Computed values of the minimum direct gap, ionisation energy and electron affinity are given for 9 films that contain arsenic. We used HSE06+D3(BJ) within VASP. Structural relaxation preceded these calculations and used r2SCAN.

<table>
<tr><th>crystal</th><th>crystal structure</th><th>film</th><th>minimum direct gap (eV)</th><th>ionisation energy (eV)</th><th>electron affinity (eV)</th></tr>
<tr><td>Ga3In2As4P(11-20)</td><td>R3m</td><td>4.1 Å</td><td>2.524</td><td>5.68</td><td>3.35</td></tr>
<tr><td>AlIn2SbAs2(100)</td><td>Imm2</td><td>4.4 Å</td><td>2.058</td><td>5.53</td><td>3.47</td></tr>
<tr><td>CdGeAs2(110)</td><td>I-42d</td><td>8.4 Å</td><td>1.440</td><td>5.38</td><td>4.15</td></tr>
<tr><td>CdSnAs2(110)</td><td>I-42d</td><td>8.7 Å</td><td>1.361</td><td>5.32</td><td>4.06</td></tr>
<tr><td>In3Sb2As(100)</td><td>I-4m2</td><td>9.0 Å</td><td>1.212</td><td>4.98</td><td>3.76</td></tr>
<tr><td>InAs(110)</td><td>zinc blende</td><td>12.9 Å</td><td>1.201</td><td>5.23</td><td>4.03</td></tr>
<tr><td>Ga2InSbAs2(11-20)</td><td>P3m1</td><td>6.4 Å</td><td>1.026</td><td>5.31</td><td>4.42</td></tr>
<tr><td>Ga4Sb3As(010)</td><td>Cm</td><td>6.4 Å</td><td>0.993</td><td>5.09</td><td>4.48</td></tr>
<tr><td>BaAgAs(11-20)</td><td>P6_3/mmc</td><td>6.8 Å</td><td>0.516</td><td>3.91</td><td>3.40</td></tr>
</table>

Crystals with a higher ionisation energy tend to have a larger minimum direct gap. The trend is not strict. An exception appears for Ga2InSbAs2(11-20) and In3Sb2As(100). Their ionisation energies are 5.31 eV and 4.98 eV, so the ionisation energy of Ga2InSbAs2(11-20) is higher. Their minimum direct gaps are 1.026 eV and 1.212 eV, so the minimum direct gap of Ga2InSbAs2(11-20) is smaller. The mean minimum direct gap is 1.604 eV over the 5 crystals that contain indium. It is 1.077 eV over the remaining crystals.